For 10 films with (10-10) faces, the table gives the electron affinity, minimum direct gap and ionisation energy as obtained from HSE06 calculations carried out with VASP. These calculations start from structures relaxed with PBE, not with the method used for the properties themselves.

<table>
<tr><th>crystal</th><th>crystal structure</th><th>film</th><th>electron affinity (eV)</th><th>minimum direct gap (eV)</th><th>ionisation energy (eV)</th></tr>
<tr><td>LiCl(10-10)</td><td>wurtzite</td><td>3.4 Å</td><td>1.399</td><td>7.29</td><td>8.634</td></tr>
<tr><td>ScAl3O6(10-10)</td><td>P-3m1</td><td>8.2 Å</td><td>2.675</td><td>4.69</td><td>7.363</td></tr>
<tr><td>Cd2SeS(10-10)</td><td>–</td><td>8 Å, S at the surface</td><td>4.138</td><td>2.42</td><td>6.555</td></tr>
<tr><td>AlN(10-10)</td><td>wurtzite</td><td>5.4 Å</td><td>2.773</td><td>3.81</td><td>6.475</td></tr>
<tr><td>AlP(10-10)</td><td>wurtzite</td><td>10.1 Å</td><td>3.602</td><td>2.71</td><td>6.174</td></tr>
<tr><td>SiC(10-10)</td><td>P6_3mc</td><td>5.4 Å, H-capped</td><td>1.533</td><td>4.22</td><td>5.750</td></tr>
<tr><td>InN(10-10)</td><td>wurtzite</td><td>15.5 Å</td><td>4.945</td><td>0.78</td><td>5.726</td></tr>
<tr><td>InAs(10-10)</td><td>wurtzite</td><td>11.3 Å</td><td>4.133</td><td>1.11</td><td>5.240</td></tr>
<tr><td>Sc2AlN3(10-10)</td><td>–</td><td>8 Å, Sc at the surface</td><td>2.792</td><td>1.66</td><td>4.399</td></tr>
<tr><td>NaS(10-10)</td><td>P-62m</td><td>4.4 Å</td><td>1.876</td><td>2.45</td><td>4.169</td></tr>
</table>

If the crystals are compared in pairs, the one with the larger minimum direct gap mostly has the smaller electron affinity. AlN(10-10) and NaS(10-10) show that the rule can fail. The minimum direct gap is larger for AlN(10-10) (3.81 eV) than for NaS(10-10) (2.45 eV), whereas the electron affinity is larger for AlN(10-10) (2.773 eV) than for NaS(10-10) (1.876 eV). Cd2SeS(10-10) and NaS(10-10) have nearly the same minimum direct gap (2.42 eV and 2.45 eV), but clearly different values of electron affinity, 4.138 eV and 1.876 eV.